Crystals of space group P6_3/m: calculated volume per atom and density

For 9 crystals of space group P6_3/m we calculated the volume per atom and density with PBE, using VASP 6.6.1, and the results are collected in the table below. The mean atomic mass listed in the table is taken from the formula rather than from the calculations.

| crystal | mean atomic mass (u) | volume per atom (Å³) | density (g/cm³) |
|---|---|---|---|
| GdH3O3 | 29.8 | 9.22 | 5.359 |
| V3S4 | 40.2 | 16.59 | 4.020 |
| Sn3N4 | 58.9 | 17.16 | 5.698 |
| InMo3Se3 | 91.4 | 23.14 | 6.557 |
| TlFe3Te3 | 107.8 | 23.54 | 7.606 |
| Si3As4 | 54.8 | 25.53 | 3.568 |
| Sn3P4 | 68.6 | 30.19 | 3.771 |
| Sn3As4 | 93.7 | 33.67 | 4.621 |
| Sn3Sb4 | 120.5 | 40.01 | 5.000 |

The largest volume per atom in the table belongs to Sn3Sb4, at 40.01 Å³, while GdH3O3 has the smallest, at 9.22 Å³. On the whole, crystals with a larger volume per atom also tend to have a higher mean atomic mass, although the trend is not without exceptions. Si3As4 and InMo3Se3 go against this tendency: with a volume per atom of 25.53 Å³, Si3As4 exceeds InMo3Se3 (23.14 Å³) in this respect, yet its mean atomic mass, 54.8 u, is lower than that of InMo3Se3, 91.4 u. Taken as a group, the 4 crystals that contain tin average 30.26 Å³ in volume per atom, against 19.60 Å³ for all other entries.